Results for films that contain tungsten: mean nearest-neighbour distance and surface energy

Calculations with PET-MAD-S 1.6, run in UPET, provide the mean nearest-neighbour distance and surface energy of the 12 films that contain tungsten below.

| crystal | crystal structure | film | mean nearest-neighbour distance (Å) | surface energy (J/m²) |
|---|---|---|---|---|
| NbWO4(100) | Cmmm | 6.9 Å | 1.94 | 1.825 |
| WMoN2(100) | Imm2 | 4.3 Å | 2.06 | 2.331 |
| TaNbWC3(110) | I4mm | 6.6 Å | 2.13 | 1.232 |
| Al4CuW(110) | Cmme | 4.5 Å | 2.48 | 1.446 |
| VW2Si4Ge2(010) | Fmmm | 4.0 Å | 2.51 | 1.762 |
| WMo2Si6(001) | C222 | 6.6 Å | 2.54 | 1.907 |
| WMo(001) | Pmmm | 4.4 Å | 2.59 | 3.133 |
| TiW(001) | P2_1/m | 10.3 Å | 2.62 | 2.709 |
| TiW2(100) | C2/m | 7.8 Å | 2.63 | 3.337 |
| NbW2(100) | I4/mmm | 4.8 Å | 2.67 | 3.746 |
| TiW4(010) | Fmmm | 6.7 Å | 2.69 | 3.269 |
| TaW2(001) | Fmmm | 13.5 Å | 2.73 | 3.502 |

At 2.73 Å, the mean nearest-neighbour distance of TaW2(001) is the largest in the table. The smallest mean nearest-neighbour distance belongs to NbWO4(100), with 1.94 Å. As a rule, the surface energy is higher where the mean nearest-neighbour distance is larger, with some exceptions. Compared with WMoN2(100), VW2Si4Ge2(010) has a larger mean nearest-neighbour distance (2.51 Å against 2.06 Å) and still a surface energy that is lower (1.762 J/m² against 2.331 J/m²).